We calculated the mean nearest-neighbour distance, Debye temperature and elastic constant C12 of 14 crystals that contain aluminium with vdW-DF-cx in SIESTA, and the results are listed below. The mean atomic mass is included for reference and follows from the formula alone. Not all of these crystals are known to be makeable. Calculations like these cannot show that, and some of the crystals exist only on paper.

| crystal | structure | mean nearest-neighbour distance (Å) | mean atomic mass (u) | elastic Debye temperature (K) | C12 (GPa) |
|---|---|---|---|---|---|
| LiHfAlPd | F-43m | 2.728 | 80 | 384.6 | 97.51 |
| ScAl3 | Cu3Au type | 2.899 | 31 | 614.6 | 42.70 |
| Sc2AlN3 | I-4m2 | 2.020 | 26 | 562.2 | 71.45 |
| LiZrAlPd | F-43m | 2.744 | 58 | 450.9 | 92.55 |
| AlGa2Sb3 | I-4m2 | 2.681 | 89 | 259.3 | 20.36 |
| AlN | wurtzite | 1.900 | 20 | 919.3 | 133.14 |
| YAl3 | Cu3Au type | 3.001 | 42 | 511.3 | 38.49 |
| Al3CuP2Se2 | P-4m2 | 2.400 | 46 | 368.0 | 37.52 |
| AlCdSbSe | R3m | 2.571 | 85 | 225.9 | 35.95 |
| Al3CuP2Te2 | P-4m2 | 2.472 | 58 | 319.7 | 34.45 |
| Sc2AlGaN4 | P4/mmm | 2.145 | 30 | 859.1 | 63.60 |
| AlTlSb2 | P-4m2 | 2.755 | 119 | 188.9 | 21.91 |
| CaAl2 | P6/mmm | 2.854 | 31 | 496.6 | 26.34 |
| LiMgAl | half-Heusler | 2.760 | 19 | 239.8 | 25.37 |

On the whole, crystals with a higher elastic constant C12 also have a higher Debye temperature, though not every pair follows this. LiHfAlPd goes against this: its elastic constant C12 is higher than that of ScAl3 (97.51 GPa against 42.70 GPa), yet its Debye temperature is lower (384.6 K against 614.6 K). On average, the Debye temperature is 780.2 K for the 3 crystals that contain nitrogen and 369.1 K for the rest.